## Table of density of states near the Fermi level, distance to the site's neighbours and substitution energy: point defects in crystals that contain selenium

The table lists 9 point defects in crystals that contain selenium with their density of states near the Fermi level, distance to the site's neighbours and substitution energy, all calculated with LDA in CP2K 2026.2.

| crystal | crystal structure | defect | DOS within 0.4 eV of the Fermi level (states/eV per atom) | mean distance to neighbours (Å) | substitution energy (eV) |
|---|---|---|---|---|---|
| Bi2Se | P-3m1 | P-doped, cell of 36 atoms | 0.587 | 2.9470 | 1.4 |
| Sn2TeSeS2 | P3m1 | Bi-doped, −2% biaxial strain in the (0001) plane, cell of 24 atoms | 0.276 | 2.9298 | 0.0 |
| Cd3Se2S | P-3m1 | Sb-doped, cell of 24 atoms | 0.268 | 2.8475 | 1.9 |
| MoSnSe4 | P-6m2 | I-doped, cell of 24 atoms | 0.365 | 2.7796 | 0.5 |
| AlCuSe2 | Amm2 | In-doped, cell of 36 atoms | 0.190 | 2.7403 | 0.7 |
| TiSnSe4 | P2/m | Sb-doped, cell of 24 atoms | 0.348 | 2.7369 | 0.3 |
| Ti2Se3S | P3m1 | Te-doped, cell of 24 atoms | 0.318 | 2.7218 | 0.7 |
| Ti2TeSe3 | P3m1 | As-doped, cell of 24 atoms | 0.640 | 2.4837 | 1.5 |
| TiMoSe2S2 | P3m1 | Cl-doped, cell of 24 atoms | 0.336 | 2.4693 | -0.8 |

The highest density of states near the Fermi level in the set belongs to As-doped Ti2TeSe3 at 0.640 states/eV per atom, the lowest to In-doped AlCuSe2 at 0.190 states/eV per atom. There is no clear connection here between the distance to the site's neighbours and the density of states near the Fermi level. For As-doped Ti2TeSe3 the distance to the site's neighbours is 2.4837 Å and the density of states near the Fermi level 0.640 states/eV per atom. For Cl-doped TiMoSe2S2 the distance to the site's neighbours is about the same, 2.4693 Å, but the density of states near the Fermi level is 0.336 states/eV per atom. Taking only the 4 crystals that contain sulfur, the mean density of states near the Fermi level comes to 0.299 states/eV per atom, against 0.426 states/eV per atom for the remaining ones.

Each defect is neutral, and its energy assumes that atoms are exchanged with the pure elements.